## A table of elastic constant C13 and elastic constant C12 for crystals of three elements

What this table holds is the elastic constant C13 and elastic constant C12 of 16 crystals of three elements. None of it is measured: every value comes from PET-MAD-S 1.6 calculations run in UPET 0.3.1.

```
crystal,structure,C13 (GPa),C12 (GPa)
Nb3Mo2N5,R-3m,225,229
AlTlAs2,P4/mmm,34,40
Sr2LiPt,R3m,11,19
Ba2HfSe4,I4/mmm,27,18
Cu3Br4F2,I4/mmm,20,20
TaNbN2,P4/mmm,111,321
Ga4P3N,R3m,45,62
Cu2PdH2,I4/mmm,126,88
LiIn2Ag2,R-3m,33,53
LiCu3Sn2,P-3m1,48,68
SiSnC2,P6_3mc,64,105
InTl3C3,P-6m2,32,56
CsTlBr2,P-3m1,13,12
Ta2Nb3N5,P-6m2,113,146
Si3As3N,P6_3/m,54,52
Al5InN6,P4/mmm,165,45
```

The elastic constant C13 and the elastic constant C12 go the same way on the whole, in that the higher the one, the higher the other, as a rule rather than without fail. Compare Al5InN6 with LiCu3Sn2. The elastic constant C13 is higher for Al5InN6 (165 GPa against 48 GPa), but the elastic constant C12 of Al5InN6 is lower (45 GPa against 68 GPa). For TaNbN2 and Ta2Nb3N5 the elastic constant C13 barely differs (111 GPa, 113 GPa), whereas the elastic constant C12 clearly does (321 GPa, 146 GPa). Averaged over the 3 crystals that contain niobium, the elastic constant C13 is 150 GPa. For the remaining ones it is 52 GPa.